### Crystals that contain tin compared by volumes per atom

Below are volumes per atom of 15 crystals that contain tin. None of the values is measured. They were computed in VASP 6.6.1 with PBE. Mean atomic mass is derived from the formula. It is not an output of the calculations.

| crystal | volume per atom (Å³) | mean atomic mass (u) |
|---|---|---|
| SiSn2 (P3m1) | 30.8 | 88.5 |
| ZrSnTe4 (F-43m) | 28.9 | 120.1 |
| Nb2SnSe (Amm2) | 20.2 | 95.9 |
| SnH (P4/nmm) | 16.4 | 59.9 |
| SnH5 (F-43m) | 6.9 | 20.6 |
| MgSnO4 (F-43m) | 11.5 | 34.5 |
| Ag7Sn5 (P1) | 22.1 | 112.4 |
| Hf3SnS4 (I4/mmm) | 24.7 | 97.8 |
| Sn2TeO2 (P-6m2) | 23.2 | 79.4 |
| GeSn2 (I4/mcm) | 25.7 | 103.3 |
| Sn4Bi2O (P6/mmm) | 30.9 | 129.8 |
| Ge5Sn (P4/mmm) | 27.1 | 80.3 |
| BeSn (rock salt) | 18.2 | 63.9 |
| Zr3SnSe (P4mm) | 25.7 | 94.3 |
| NbSnSe4 (P-3m1) | 25.4 | 87.9 |

The mean atomic mass and the volume per atom tend to rise together. Crystals with a higher mean atomic mass mostly have a larger volume per atom. Ag7Sn5 and Ge5Sn form an exception. Ag7Sn5 has a higher mean atomic mass (112.4 u against 80.3 u). Its volume per atom is smaller all the same (22.1 Å³ against 27.1 Å³). Sn4Bi2O has the largest volume per atom in the table: 30.9 Å³. SnH5 has the smallest: 6.9 Å³.